Calculated band gaps of crystals of four elements

For 14 crystals of four elements, the band gaps were calculated with HSE06 using VASP. The results are given below. The crystal structures had been relaxed beforehand with rev-vdW-DF2. No calculation is involved in the mean atomic mass, which is determined by the formula.

| crystal | structure | band gap (eV) | mean atomic mass (u) |
|---|---|---|---|
| HgGeSb2Te5 | P3m1 | 0.0 | 128 |
| GeBi2As2I2 | R-3m | 0.4 | 128 |
| W3MoTe4Se4 | P3m1 | 0.6 | 123 |
| GeSb2Te3Se | Pm | 0.4 | 111 |
| Sn4TeSeS2 | Pm | 0.8 | 93 |
| TiMnIr2Br12 | C2 | 1.7 | 90 |
| InAgBrCl | Amm2 | 2.0 | 85 |
| TaInPb2O6 | Pmm2 | 3.6 | 81 |
| BaSnPCl | R3m | 1.6 | 81 |
| AlGaB2Sb4 | Pmm2 | 0.0 | 76 |
| GeSn2Se3S3 | P3m1 | 0.7 | 71 |
| InGe2SbS5 | P3m1 | 1.0 | 60 |
| TiSn3SeS7 | P3m1 | 0.9 | 59 |
| Ga2SeSO | P-6m2 | 0.0 | 53 |

The mean atomic mass and the band gap show no clear relation in this table.